Calculations with MACE-MPA-0, carried out in MACE, gave the mean nearest-neighbour distance and density of 9 crystals that contain indium shown in the table. The mean atomic mass was not calculated but followed directly from the formula of each crystal. These results do not indicate whether every crystal can be made. Some of the structures exist only as theoretical proposals.

```
crystal             mean atomic mass (u)  mean nearest-neighbour distance (Å)  density (g/cm³)
In2AgAu6Pd (P3m1)                    163                               2.7571            12.89
InPd (P-3m1)                         111                               2.7163             9.19
ZnIn2GeO6 (I4/m)                      46                               1.9569             6.72
InIO3 (P6_3)                          58                               2.2619             6.25
In3BN4 (P3m1)                         51                               1.9497             6.22
GaIn4As3P2 (R3m)                      82                               2.5871             4.95
ScInB2O6 (R32)                        28                               1.5429             4.35
ScInAg2S4 (P222_1)                    63                               2.5029             4.18
Al5InAs2P4 (Cm)                       44                               2.4138             3.24
```

- With 2.7571 Å, In2AgAu6Pd showed the largest mean nearest-neighbour distance of all entries. At the other end, the mean nearest-neighbour distance of ScInB2O6 was 1.5429 Å.
- On the whole, the mean nearest-neighbour distance and the mean atomic mass rose together: crystals whose mean nearest-neighbour distance was larger mostly also had a higher mean atomic mass.
- An exception was Al5InAs2P4, whose mean nearest-neighbour distance of 2.4138 Å exceeded the 1.9497 Å of In3BN4, while its mean atomic mass of 44 u was lower than the 51 u of In3BN4.